**Worked example on films with (010) faces: work function and density of states near the Fermi level**

Using VASP 6.6.1 with PBE, the work function and density of states near the Fermi level were calculated for each of 10 films with (010) faces, and the table records the results. The calculations started from structures that had been relaxed with PBEsol.

```json
[
  {"crystal": "Ta2W3(010)", "crystal structure": "Fmmm", "film": "9.1 Å", "work function (eV)": 4.79, "DOS within 0.2 eV of the Fermi level (states/eV per atom)": 0.71},
  {"crystal": "AgW3(010)", "crystal structure": "Cmmm", "film": "6.6 Å", "work function (eV)": 4.71, "DOS within 0.2 eV of the Fermi level (states/eV per atom)": 0.88},
  {"crystal": "NbWO4(010)", "crystal structure": "Cmmm", "film": "10.6 Å", "work function (eV)": 4.59, "DOS within 0.2 eV of the Fermi level (states/eV per atom)": 0.45},
  {"crystal": "TaW3Si8(010)", "crystal structure": "Cmmm", "film": "3.9 Å", "work function (eV)": 4.45, "DOS within 0.2 eV of the Fermi level (states/eV per atom)": 0.99},
  {"crystal": "ZrPtGe2(010)", "crystal structure": "Pmn2_1", "film": "6.2 Å", "work function (eV)": 3.88, "DOS within 0.2 eV of the Fermi level (states/eV per atom)": 0.58},
  {"crystal": "Al2RuN3(010)", "crystal structure": "Pmmn", "film": "4.2 Å", "work function (eV)": 3.83, "DOS within 0.2 eV of the Fermi level (states/eV per atom)": 0.38},
  {"crystal": "HfTi3N2(010)", "crystal structure": "Amm2", "film": "7.0 Å", "work function (eV)": 3.57, "DOS within 0.2 eV of the Fermi level (states/eV per atom)": 0.84},
  {"crystal": "Ti2CN(010)", "crystal structure": "Pmmn", "film": "4.2 Å", "work function (eV)": 3.09, "DOS within 0.2 eV of the Fermi level (states/eV per atom)": 0.40},
  {"crystal": "ScGe(010)", "crystal structure": "Cmcm", "film": "10.0 Å", "work function (eV)": 2.78, "DOS within 0.2 eV of the Fermi level (states/eV per atom)": 0.55},
  {"crystal": "BaSr2Ca(010)", "crystal structure": "–", "film": "13 Å, Ca at the surface", "work function (eV)": 2.51, "DOS within 0.2 eV of the Fermi level (states/eV per atom)": 1.22}
]
```

Sorting the crystals by density of states near the Fermi level left their work function values in no recognisable order. In this set, the density of states near the Fermi level ranged from 0.38 states/eV per atom for Al2RuN3(010) to 1.22 states/eV per atom for BaSr2Ca(010).